Computed net spin moment per atom and density of states near the Fermi level for films with (010) faces

The table below gives the net spin moment per atom and density of states near the Fermi level of 9 films with (010) faces. All values were obtained from r2SCAN calculations carried out in the unnamed code. The crystal structures used in these calculations had previously been relaxed with PBE.

| crystal | crystal structure | film | net moment per atom (μB) | DOS within 0.2 eV of the Fermi level (states/eV per atom) |
|---|---|---|---|---|
| Al6CoIr5(010) | Cmmm | 19.1 Å | 0.06 | 0.24 |
| CrSb2(010) | Pnnm | 10.3 Å | 1.12 | 0.43 |
| TiNi4Si2Ge(010) | – | 12 Å, Ti at the surface | 0.12 | 0.45 |
| MnCuAs(010) | Pnma | 5.5 Å | 1.37 | 0.49 |
| FeB(010) | – | 7 Å, Fe at the surface | 0.98 | 0.51 |
| GdScSi2(010) | Amm2 | 8.3 Å | 2.05 | 0.62 |
| Fe5Co(010) | Cmmm | 6.0 Å | 2.65 | 0.78 |
| Ti2CuSi(010) | – | 7 Å, Cu at the surface | 0.32 | 0.79 |
| MnFe2Co(010) | Imm2 | 8.1 Å | 2.72 | 0.80 |

In general, the density of states near the Fermi level tends to be higher where the net spin moment per atom is larger. The comparison of MnCuAs(010) with Ti2CuSi(010) runs counter to this trend. Although MnCuAs(010) has the larger net spin moment per atom of the two (1.37 μB against 0.32 μB), its density of states near the Fermi level is lower (0.49 states/eV per atom against 0.79 states/eV per atom).